**Birefringence and density of crystals of three elements**

Here you will find 10 crystals of three elements, each with its birefringence and density as calculated in VASP at the PBE level.

```
crystal                    birefringence, extraordinary less ordinary index  density (g/cm³)
MgSiN2 (I-42d)                                                       0.0730              3.1
CaMgF4 (P4/mmm)                                                      0.0067              3.2
BaCdF4 (P4/mmm)                                                      0.0028              5.4
Rb2TeI6 (Fm-3m)                                                      0.0000              4.2
Cs3KCl4 (Pm-3m)                                                      0.0000              2.9
Li8SO3 (Pm-3m)                                                       0.0000              1.9
ZrCoBi (half-Heusler)                                                0.0000              9.9
SrTiO3 (cubic perovskite)                                            0.0000              5.0
K3NbO8 (I-42m)                                                      −0.0073              2.9
SrBrF (P4/nmm)                                                      −0.0415              4.5
```

Looking at the birefringence, SrBrF is at the low end of the table with -0.0415 and MgSiN2 at the high end with 0.0730. The birefringence and the density vary largely independently of each other across the table.